**Films with (111) faces that contain iron: computed mean nearest-neighbour distance and net spin moment per atom**

Calculations with PBEsol, carried out in GPAW, give the mean nearest-neighbour distance and net spin moment per atom of the 13 films with (111) faces that contain iron listed below.

```
crystal,crystal structure,film,mean nearest-neighbour distance (Å),net moment per atom (μB)
Fe2Co3Si4(111),–,"9 Å, Fe at the surface",2.277,0.69
Fe(111),bcc,4.0 Å,2.301,2.61
Fe2Ni3(111),–,"10 Å, Fe at the surface",2.451,1.36
Fe3Ni3Ge2(111),–,"8 Å, Ni at the surface",2.482,0.91
Fe3Ge(111),–,"8 Å, Fe at the surface",2.497,1.66
Fe3Pt3Ge2(111),–,"8 Å, Pt at the surface",2.500,0.89
Fe2Mo7(111),–,"8 Å, Fe at the surface",2.503,0.47
GaFe3(111),Cu3Au type,6.2 Å,2.504,1.76
Fe3Os3Ge2(111),–,"8 Å, Os at the surface",2.510,0.85
FeCu(111),–,"8 Å, Fe at the surface",2.522,1.29
FePd3(111),Cu3Au type,4.4 Å,2.559,1.04
FeAg(111),–,"9 Å, Fe at the surface",2.710,1.52
Fe2Au3(111),–,"12 Å, Fe at the surface",2.714,1.21
```

No clear relation between mean nearest-neighbour distance and net spin moment per atom appears in this table. For Fe2Mo7(111), the mean nearest-neighbour distance is 2.503 Å and the net spin moment per atom is 0.47 μB. For GaFe3(111), the mean nearest-neighbour distance is nearly the same at 2.504 Å, while the net spin moment per atom is clearly different at 1.76 μB. The net spin moment per atom spans from 0.47 μB for Fe2Mo7(111) up to 2.61 μB for Fe(111).